The densities of states at the Fermi level shown below were computed for 6 crystals that contain barium using r2SCAN in the unnamed plane-wave code. Before these calculations, the crystal structures had been relaxed with PBEsol. The mean atomic mass listed in the table follows from the formula alone and was not computed.

| crystal | mean atomic mass (u) | DOS at the Fermi level (states/eV per atom) |
|---|---|---|
| Ba2VSbO6 (Pm) | 54.3 | 0.169 |
| BaZrSi2 (Amm2) | 71.2 | 0.589 |
| BaSc2NbO6 (R32) | 41.6 | 0.601 |
| Ba2FeHgS4 (P4/mmm) | 82.4 | 0.264 |
| Ba2VAsO6 (Amm2) | 49.7 | 0.202 |
| Ba2VBiO6 (Pm) | 63.1 | 0.205 |

There is no evident connection here between the mean atomic mass and the density of states at the Fermi level. For the 3 entries that contain vanadium, the mean density of states at the Fermi level comes to 0.192 states/eV per atom. The other entries average 0.485 states/eV per atom. The density of states at the Fermi level ranges from 0.169 states/eV per atom for Ba2VSbO6 to 0.601 states/eV per atom for BaSc2NbO6.